# Work function and density of states near the Fermi level of films with (001) faces that contain molybdenum

Below you'll find work function and density of states near the Fermi level of 12 films with (001) faces that contain molybdenum, as calculated with r2SCAN in VASP.

```
crystal	crystal structure	film	work function (eV)	DOS within 0.2 eV of the Fermi level (states/eV per atom)
MoO2(001)	Fd-3m	6.1 Å	5.089	0.3
Nb2MoSi6(001)	C222	19.6 Å	3.883	0.4
Ba2MoO4(001)	I4/mmm	6.7 Å	1.454	0.5
MoB(001)	Cmcm	10.7 Å	4.248	0.6
W3Mo2(001)	C2/m	14.9 Å	3.787	0.6
Au2Pt4Mo3(001)	–	12 Å, Au at the surface	5.227	0.7
CrMoSi2(001)	P2_1	14.1 Å	3.986	0.8
WMo(001)	Imma	8.9 Å	4.761	0.8
IrMo(001)	Pmma	9.6 Å	5.061	0.9
NiRuMo(001)	C2/m	18.0 Å	4.812	1.0
Mo(001)	bcc	7.8 Å	3.899	1.3
Ta2Mo5(001)	I4/mmm	11.1 Å	3.868	1.4
```

Comparing work function with density of states near the Fermi level across the table, I don't see a clear pattern.